Data brief: formation energy and volume per atom of crystals of space group Imm2

The table lists the formation energy and volume per atom of 13 crystals of space group Imm2, calculated with r2SCAN in VASP.

| crystal | formation energy (eV/atom) | volume per atom (Å³) |
|---|---|---|
| Hg3Te2Se | -0.204 | 33.5 |
| Cu2SnTe3 | -0.181 | 28.7 |
| Hg5TeSeS3 | -0.187 | 28.6 |
| GaAsTeS2 | -0.181 | 27.7 |
| Ga2InSbAs2 | -0.326 | 26.6 |
| Al3SbAs2 | -0.483 | 24.9 |
| Zn2CdSe2S | -0.841 | 23.6 |
| LaSc3S6 | -2.161 | 22.4 |
| Al2InP3 | -0.618 | 22.0 |
| Al5As3P2 | -0.674 | 21.9 |
| Sr2CdWO6 | -2.580 | 14.1 |
| Co2Ni2PdSi10 | -0.361 | 13.2 |
| YSc3InN5 | -1.679 | 12.4 |

Across the table, the volume per atom ranged from 12.4 Å³ for YSc3InN5 to 33.5 Å³ for Hg3Te2Se. A higher formation energy tended to go with a larger volume per atom. Co2Ni2PdSi10 and Zn2CdSe2S went against this tendency. Co2Ni2PdSi10 had the higher formation energy (-0.361 eV/atom against -0.841 eV/atom), yet its volume per atom (13.2 Å³) was smaller than that of Zn2CdSe2S (23.6 Å³). The comparison of GaAsTeS2 with Hg3Te2Se also went against the tendency: with the higher formation energy of the two (-0.181 eV/atom against -0.204 eV/atom), GaAsTeS2 still had the smaller volume per atom (27.7 Å³ against 33.5 Å³). The mean volume per atom was 29.6 Å³ for the 4 crystals that contain tellurium and 20.1 Å³ for all other entries.